Point defects in crystals that contain tellurium, with calculated outward shift of the neighbours, maximum shift of a host atom and gap between filled and empty levels

Calculations with PBEsol in VASP 6.6.1 gave the outward shift of the neighbours, maximum shift of a host atom and gap between filled and empty levels shown here. The table contains 10 point defects in crystals that contain tellurium.

\begin{tabular}{lrrrrr}
\hline
crystal & crystal structure & defect & mean outward shift of neighbours (Å) & max. shift of a host atom (Å) & gap between filled and empty levels (eV) \\
\hline
HgZnTe2 & P3m1 & Hg-on-Te antisite (next to 3 Hg and 1 Zn), cell of 36 atoms & -0.1 & 1.1 & 0.34 \\
Cd2TeSe & P-4m2 & Cd-on-Te antisite, cell of 32 atoms & -0.1 & 0.8 & 0.61 \\
Zn3TeSeS & P3m1 & Zn-on-Te antisite, cell of 24 atoms & -0.1 & 0.1 & 0.04 \\
BiSbTe3 & – & Sb-on-Te antisite (next to 3 Bi and 3 Sb), sheet, cell of 20 atoms & -0.1 & 0.2 & 0.00 \\
BiSb3Te6 & – & Sb-on-Te antisite (site 4 of 6), sheet, cell of 20 atoms & -0.1 & 0.1 & 0.00 \\
Sn2Sb2Te5 & Cm & Sb vacancy (site 1 of 2), cell of 35 atoms & 0.0 & 0.6 & 0.00 \\
Cd2HgTeS2 & P3m1 & Te-on-Hg antisite, cell of 24 atoms & 0.2 & 1.4 & 0.05 \\
Ca4Te3Se & Pm-3m & Ca vacancy (next to 6 Te), cell of 31 atoms & 0.0 & 0.0 & 0.00 \\
TlBiTeSe & R3m & Bi vacancy, cell of 27 atoms & 0.1 & 0.2 & 0.00 \\
Zn3Cd3Te5Se & P3m1 & Cd-on-Te antisite (site 5 of 5), cell of 36 atoms & -0.1 & 0.9 & 0.10 \\
\hline
\end{tabular}

Split the table by whether the crystals contain cadmium. The 3 that do have a mean gap between filled and empty levels of 0.25 eV. The others average 0.05 eV. In most cases, the crystal with the larger gap between filled and empty levels also has the larger maximum shift of a host atom. Some pairs break this pattern. The Cd-on-Te antisite in Cd2TeSe and the Te-on-Hg antisite in Cd2HgTeS2 go against this tendency. The Cd-on-Te antisite in Cd2TeSe has the larger gap between filled and empty levels of the two (0.61 eV against 0.05 eV). Yet its maximum shift of a host atom is smaller (0.8 Å against 1.4 Å).